# Computed values of formation energy and volume per atom in crystals that contain tin

VASP 6.6.1 was used with PBEsol to calculate formation energy and volume per atom. The calculations cover 9 crystals that contain tin. The table below gives the results.

```
crystal     structure  formation energy (eV/atom)  volume per atom (Å³)
SnPb             Pmma                      0.1777                38.070
Ag4SnSe2S2    P-42_1m                     −0.0472                22.388
InCuSn2P4         I-4                     −0.1130                23.074
In2Ni3Sn        P-6m2                     −0.2714                16.774
MgSnPbTe3        P3m1                     −0.4775                30.220
HfSnSe2S2          P1                     −0.7969                21.391
SnSiO3            R32                     −1.7689                11.217
Ca2NbSnO6        Pmm2                     −2.5221                13.261
BaSrTiSnO6       P4mm                     −2.7739                13.012
```

The highest formation energy in the table is that of SnPb, 0.1777 eV/atom. The lowest is that of BaSrTiSnO6, −2.7739 eV/atom. Sorting by volume per atom gives a rough picture of the formation energy. Crystals with a larger volume per atom mostly also have a higher formation energy.

Compare MgSnPbTe3 with Ag4SnSe2S2. The volume per atom is 30.220 Å³ for MgSnPbTe3 and 22.388 Å³ for Ag4SnSe2S2, so it is larger for MgSnPbTe3. The formation energy is −0.4775 eV/atom for MgSnPbTe3 and −0.0472 eV/atom for Ag4SnSe2S2, which is lower for MgSnPbTe3. The 3 crystals that contain oxygen have a mean formation energy of −2.3550 eV/atom. The other crystals have a mean formation energy of −0.2547 eV/atom.